The following table gives the density of states near the Fermi level and Fermi velocity of 9 crystals that contain ruthenium, as calculated with PBEsol in ABINIT 10.8.3. The crystal structures had been relaxed beforehand with PBE. The mean atomic mass required no calculation of the crystal and was obtained from the formula alone.

| crystal | structure | DOS within 0.2 eV of the Fermi level (states/eV per atom) | mean Fermi velocity (×10⁵ m/s) | mean atomic mass (u) |
|---|---|---|---|---|
| YHfRu2 | P4/mmm | 0.42 | 6.748 | 117 |
| ScHfRu2 | P4/mmm | 0.46 | 6.062 | 106 |
| RuW | P4/mmm | 0.99 | 5.993 | 142 |
| RuMo | P4/mmm | 1.08 | 5.893 | 99 |
| NiRuBi2 | P-3m1 | 0.72 | 4.805 | 144 |
| RuMo | P-3m1 | 0.92 | 4.334 | 99 |
| TiAlRu2 | Heusler | 0.91 | 3.297 | 69 |
| RuMo | CsCl type | 2.26 | 3.170 | 99 |
| Ru3Si | Fm-3m | 1.36 | 2.318 | 83 |

The Fermi velocity ranged from 2.318 ×10⁵ m/s for Ru3Si to 6.748 ×10⁵ m/s for YHfRu2. In most cases, a higher density of states near the Fermi level was accompanied by a lower Fermi velocity. A comparison of RuMo (P4/mmm) and TiAlRu2 gave a contrary result: RuMo (P4/mmm) had a higher density of states near the Fermi level (1.08 states/eV per atom, against 0.91 states/eV per atom for TiAlRu2), but its Fermi velocity was higher (5.893 ×10⁵ m/s, against 3.297 ×10⁵ m/s). RuW and NiRuBi2 also departed from the tendency: the density of states near the Fermi level of RuW was higher (0.99 states/eV per atom compared with 0.72 states/eV per atom), but its Fermi velocity (5.993 ×10⁵ m/s) was higher than the Fermi velocity of NiRuBi2 (4.805 ×10⁵ m/s).